**Results for crystals that contain platinum: density of states near the Fermi level and degree of spin polarisation near the Fermi level**

We calculated density of states near the Fermi level and degree of spin polarisation near the Fermi level for 8 crystals that contain platinum. The runs used PBEsol in VASP. Results are in the table.

```
crystal     structure  DOS within 0.2 eV of the Fermi level (states/eV per atom)  degree of spin polarisation (%)
Co2PtIr         I-4m2                                                        1.5                             4.05
Fe3PtB4          Imm2                                                        0.6                            60.88
CoPdPtW          Pmmm                                                        1.4                            10.85
Mn2CoNi4Pt       Pmm2                                                        1.2                            24.61
Co3Ni3PtW       P-4m2                                                        1.1                            43.00
Co6PtRuC2      P4/mmm                                                        1.4                            18.64
FeNi4Pd2Pt       P4mm                                                        1.3                            52.03
FeNi6Pt         Fm-3m                                                        1.1                            68.24
```

Co2PtIr has the highest density of states near the Fermi level in the table, at 1.5 states/eV per atom. Fe3PtB4 has the lowest, at 0.6 states/eV per atom. In most cases, a higher degree of spin polarisation near the Fermi level goes with a lower density of states near the Fermi level. Compare FeNi4Pd2Pt and Mn2CoNi4Pt. Degree of spin polarisation near the Fermi level: 52.03 % and 24.61 %. Density of states near the Fermi level: 1.3 states/eV per atom and 1.2 states/eV per atom. So FeNi4Pd2Pt has the higher degree of spin polarisation near the Fermi level but the higher density of states near the Fermi level.